The table below lists the surface energy and mean nearest-neighbour distance of 10 films that contain platinum, as calculated with EAM in LAMMPS.

```json
[
  {"crystal": "Co2NiPt3(100)", "crystal structure": "C2/m", "film": "19.6 Å", "surface energy (J/m²)": 2.322, "mean nearest-neighbour distance (Å)": 2.5833},
  {"crystal": "NiCu2Pt(010)", "crystal structure": "C2/m", "film": "3.9 Å", "surface energy (J/m²)": 2.426, "mean nearest-neighbour distance (Å)": 2.4992},
  {"crystal": "Fe3Ni2Pt(100)", "crystal structure": "Cmmm", "film": "5.4 Å", "surface energy (J/m²)": 2.105, "mean nearest-neighbour distance (Å)": 2.4852},
  {"crystal": "Fe2CoPt(001)", "crystal structure": "Cmcm", "film": "4.1 Å", "surface energy (J/m²)": 2.315, "mean nearest-neighbour distance (Å)": 2.4703},
  {"crystal": "FeNi2Pt(110)", "crystal structure": "Pmmm", "film": "8.3 Å", "surface energy (J/m²)": 2.193, "mean nearest-neighbour distance (Å)": 2.4754},
  {"crystal": "AgAuPt2(010)", "crystal structure": "C2/m", "film": "4.2 Å", "surface energy (J/m²)": 1.866, "mean nearest-neighbour distance (Å)": 2.6325},
  {"crystal": "PdPt2(110)", "crystal structure": "I4/mmm", "film": "3.9 Å", "surface energy (J/m²)": 2.215, "mean nearest-neighbour distance (Å)": 2.6435},
  {"crystal": "Ni6Pt(11-20)", "crystal structure": "R-3m", "film": "5.1 Å", "surface energy (J/m²)": 2.170, "mean nearest-neighbour distance (Å)": 2.4663},
  {"crystal": "CoPt(101)", "crystal structure": "P4/mmm", "film": "10.9 Å", "surface energy (J/m²)": 2.413, "mean nearest-neighbour distance (Å)": 2.5783},
  {"crystal": "Ni4Pt(100)", "crystal structure": "C2/m", "film": "3.6 Å", "surface energy (J/m²)": 2.381, "mean nearest-neighbour distance (Å)": 2.4622}
]
```

Looking at the surface energy column, NiCu2Pt(010) stands at the top with 2.426 J/m², whereas AgAuPt2(010), at 1.866 J/m², has the lowest surface energy of the table. Sorting the table by mean nearest-neighbour distance does not bring the surface energy into any recognisable order. Averaged over the 3 crystals that contain cobalt, the surface energy is 2.350 J/m². For the rest of the table the mean is 2.194 J/m².